# Density of states near the Fermi level and Fermi velocity of crystals of two elements

For 10 crystals of two elements, the table gives the density of states near the Fermi level and Fermi velocity as calculated with TASK in VASP. Before these calculations, the crystal structures are relaxed with r2SCAN. The mean atomic mass is fixed by the formula and needs no calculation.

| crystal | structure | DOS within 0.2 eV of the Fermi level (states/eV per atom) | mean Fermi velocity (×10⁵ m/s) | mean atomic mass (u) |
|---|---|---|---|---|
| WGe2 | I4/mmm | 0.16 | 5.04 | 110 |
| MoB | Cmcm | 0.41 | 6.22 | 53 |
| ScSe | rock salt | 0.59 | 6.85 | 62 |
| HgTe | rock salt | 0.57 | 7.76 | 164 |
| GaP | WC type | 0.32 | 12.09 | 50 |
| SiGe | NiAs type | 0.31 | 12.11 | 50 |
| Pt2Ge | I4/mmm | 0.24 | 11.71 | 154 |
| GaSb | rock salt | 0.50 | 12.15 | 96 |
| Cu2C | antifluorite | 0.45 | 7.39 | 46 |
| GaBi | rock salt | 0.52 | 12.98 | 139 |

The Fermi velocity ranges from 5.04 ×10⁵ m/s for WGe2 to 12.98 ×10⁵ m/s for GaBi. The density of states near the Fermi level and the Fermi velocity show no clear relation in this table.